Calculated minimum direct gaps of crystals of space group P4/mmm that contain chlorine

The following table gives 10 crystals of space group P4/mmm that contain chlorine together with their minimum direct gaps, as obtained from G0W0@PBE calculations run in ABINIT 10.8.3. The structures themselves come from an earlier relaxation with PBE, not from the method used for the properties. Unlike the other columns, the mean atomic mass needs no calculation of this kind, since it is fixed by the formula.

```
crystal,mean atomic mass (u),minimum direct gap (eV)
NaLiCl2,25,8.24
K2BrCl,48,7.26
Na2BrCl,40,7.14
Cs2BrCl,95,6.67
Rb2BrCl,72,6.55
Ag2BrCl,83,4.10
Tl2BrCl,131,3.27
CsPbBrCl2,98,3.03
In2BrCl,86,2.02
CsSnI2Cl,108,1.03
```

The minimum direct gap ranges from 1.03 eV for CsSnI2Cl up to 8.24 eV for NaLiCl2. If you sort the table by minimum direct gap, you will find that a larger minimum direct gap generally means a lower mean atomic mass.

One exception is worth pointing out: Cs2BrCl has a larger minimum direct gap than Ag2BrCl (6.67 eV against 4.10 eV), but its mean atomic mass is higher, 95 u compared with 83 u. The series Na2BrCl 7.14 eV, K2BrCl 7.26 eV, Rb2BrCl 6.55 eV, Cs2BrCl 6.67 eV shows no steady group trend: as the element that changes moves down its group, the minimum direct gap goes up at some steps and down at others.